**Films with (11-20) faces: surface energy, electron affinity and band gap**

This table gives calculated surface energy, electron affinity and band gap of 8 films with (11-20) faces. The calculations were done with r2SCAN+D3(BJ)-ATM in the unnamed plane-wave code.

```
crystal	crystal structure	film	surface energy (J/m²)	electron affinity (eV)	band gap (eV)
LaYO3(11-20)	P-3m1	3.8 Å	1.21	1.2	3.276
KSrCO3F(11-20)	P-6m2	7.8 Å	0.59	1.5	4.227
CuScO2(11-20)	R-3m	4.8 Å	1.46	1.7	2.321
KBrO3(11-20)	R3m	8.9 Å	0.27	2.2	4.675
Sc3AlN4(11-20)	R-3m	6.2 Å	2.87	2.3	1.494
ScInN2(11-20)	P3m1	7.1 Å	1.76	3.1	1.607
CsCd4P3(11-20)	R-3m	8.7 Å	0.55	3.3	0.815
MgZn2O3(11-20)	P3m1	9.8 Å	1.41	3.7	2.103
```

Most crystals with a larger electron affinity have a smaller band gap, with some exceptions. Compare KBrO3(11-20) and LaYO3(11-20). With 2.2 eV, the electron affinity of KBrO3(11-20) is larger than the 1.2 eV of LaYO3(11-20), yet its band gap, 4.675 eV, is larger than 3.276 eV. MgZn2O3(11-20) and Sc3AlN4(11-20) also run against the trend. The electron affinity of MgZn2O3(11-20) is larger (3.7 eV against 2.3 eV), but the band gap of MgZn2O3(11-20), 2.103 eV, is larger than the 1.494 eV found for Sc3AlN4(11-20). MgZn2O3(11-20) has the largest electron affinity in the table (3.7 eV), and LaYO3(11-20) has the smallest electron affinity (1.2 eV). A mean electron affinity of 2.1 eV holds for the 5 crystals that contain oxygen. The rest average 2.9 eV.